**The maximum zone-centre phonon frequency without LO shift and band gap of crystals that contain titanium**

We calculated the maximum zone-centre phonon frequency without LO shift and band gap of 11 crystals that contain titanium. The method was PBE, and the program was VASP. The results fill the table below.

| crystal | structure | max. phonon at Γ, no LO shift (cm⁻¹) | band gap (eV) |
|---|---|---|---|
| TiPtSn | half-Heusler | 206 | 0.781 |
| HfTiSi | half-Heusler | 229 | 0.000 |
| Ti2CoCu | P4/mmm | 275 | 0.000 |
| TiRe2Mo | Heusler | 275 | 0.000 |
| TiRu2Mo | P4/mmm | 276 | 0.000 |
| TiAlMo | P3m1 | 312 | 0.000 |
| SrTiO3 | cubic perovskite | 509 | 1.804 |
| HfTiSn2O6 | Pmm2 | 760 | 1.594 |
| TiGeO4 | I4_1md | 781 | 1.337 |
| Ca2ZrTiO6 | Fm-3m | 859 | 2.421 |
| TiO2 | P3_221 | 953 | 3.328 |

Sort the crystals by band gap, and the maximum zone-centre phonon frequency without LO shift mostly climbs along with it. TiPtSn and TiRu2Mo go against the trend. The band gap is 0.781 eV for TiPtSn and 0.000 eV for TiRu2Mo. But the maximum zone-centre phonon frequency without LO shift is 206 cm⁻¹ for TiPtSn and 276 cm⁻¹ for TiRu2Mo, so it is lower for TiPtSn.